A table of computed shear modulus, elastic constant C44 and band gap for crystals that contain magnesium

The table lists 16 crystals that contain magnesium with their shear modulus, elastic constant C44 and band gap. We calculated these values with PBE, using GPAW.

```
crystal	shear modulus (GPa)	C44 (GPa)	band gap (eV)
Mg2GeO4 (P-3m1)	58	59.28	3.3
Mg2SiSnN4 (I-4)	77	121.76	2.0
Mg4PI5 (P-62m)	8	13.41	1.2
MgCd2Te3 (I-4m2)	13	18.31	1.1
MgSnO3 (cubic perovskite)	71	53.71	0.9
CaMg2Sb2 (P-3m1)	26	27.15	0.8
Mg2HgTe2Se (I-4m2)	14	19.24	0.8
CaMg2Bi2 (P-3m1)	22	23.24	0.5
Mg2CdBiCl3 (P4/mmm)	21	17.56	0.0
Mg3In (Cu3Au type)	19	19.23	0.0
MgPb3 (P-6m2)	8	4.89	0.0
MgSnTe2 (P4/mmm)	26	17.52	0.0
MgRh (CsCl type)	57	72.22	0.0
MgSnS2 (P4/mmm)	34	25.46	0.0
LaMgAlAu (F-43m)	16	18.81	0.0
Mg2ZnAg (Heusler)	23	47.79	0.0
```

We separate the 4 crystals that contain tin from the rest. Their mean shear modulus is 52 GPa, against 24 GPa for the others. We observe a positive trend between the shear modulus and the elastic constant C44. Exceptions may occur. MgSnTe2 and Mg2HgTe2Se form an exception. MgSnTe2 leads in shear modulus, with 26 GPa against 14 GPa. Its elastic constant C44 is lower nonetheless, with 17.52 GPa against 19.24 GPa.